**Crystals that contain cadmium: mean nearest-neighbour distance, Young's modulus and elastic constant C11**

Table entries give the mean nearest-neighbour distance, Young's modulus and elastic constant C11 for 10 crystals that contain cadmium. These values come from PBEsol calculations carried out in VASP.

```
crystal,mean nearest-neighbour distance (Å),Young's modulus (GPa),C11 (GPa)
CdCoO2 (P-4m2),2.0014,47.51,179
ZnCdSn2O4 (P4/mmm),2.3777,98.49,186
Zn2CdHgSe4 (P3m1),2.5151,50.44,79
CdSnP2 (P-4m2),2.5338,76.17,109
CdHg3TeS3 (P3m1),2.5748,38.18,73
Na2Cd3S4 (P-43m),2.5885,38.89,62
Cd2HgSe3 (I-4m2),2.6423,40.93,77
Cd5HgTe6 (P3m1),2.8125,37.07,61
CdPb2S3 (P-3m1),2.8350,70.30,99
CdSnSe2 (R-3m),2.8709,64.54,97
```

Crystals with a higher Young's modulus tend to have a higher elastic constant C11 as well. CdPb2S3 and CdCoO2 run against this tendency. CdPb2S3 has the higher Young's modulus (70.30 GPa against 47.51 GPa), yet its elastic constant C11 is lower (99 GPa against 179 GPa). The Young's modulus ranges from 37.07 GPa for Cd5HgTe6 to 98.49 GPa for ZnCdSn2O4. Averaged over the 3 crystals that contain tin, the Young's modulus is 79.73 GPa. The remaining crystals average 46.19 GPa.